### Table of minimum optical phonon frequency and elastic constant C12 for crystals of the Cu3Au type

For each of 10 crystals of the Cu3Au type, the minimum optical phonon frequency and elastic constant C12 were calculated with r2SCAN in VASP and entered in the table below.

```
crystal	min. optical phonon at Γ (cm⁻¹)	C12 (GPa)
LaGa3	-83	37
YSn3	64	57
LaIn3	68	36
ThSn3	72	61
CaIn3	75	29
LuGa3	89	51
InPd3	120	147
Ni3Pt	155	178
FeNi3	212	168
AlFe3	245	170
```

The minimum optical phonon frequency and the elastic constant C12 broadly go together: crystals whose minimum optical phonon frequency is higher mostly have a higher elastic constant C12. A departure from this is found for CaIn3 and YSn3. Although the minimum optical phonon frequency of CaIn3 is higher (75 cm⁻¹ versus 64 cm⁻¹), its elastic constant C12 is lower (29 GPa versus 57 GPa). A further exception is LuGa3: its minimum optical phonon frequency of 89 cm⁻¹ is higher than the 72 cm⁻¹ of ThSn3, yet its elastic constant C12 of 51 GPa is lower than the 61 GPa of ThSn3. Ni3Pt shows the highest elastic constant C12 in the table (178 GPa), CaIn3 the lowest (29 GPa). Where the table gives a negative phonon frequency, this is taken to be an imaginary one, signifying that the structure cannot be regarded as stable in this form.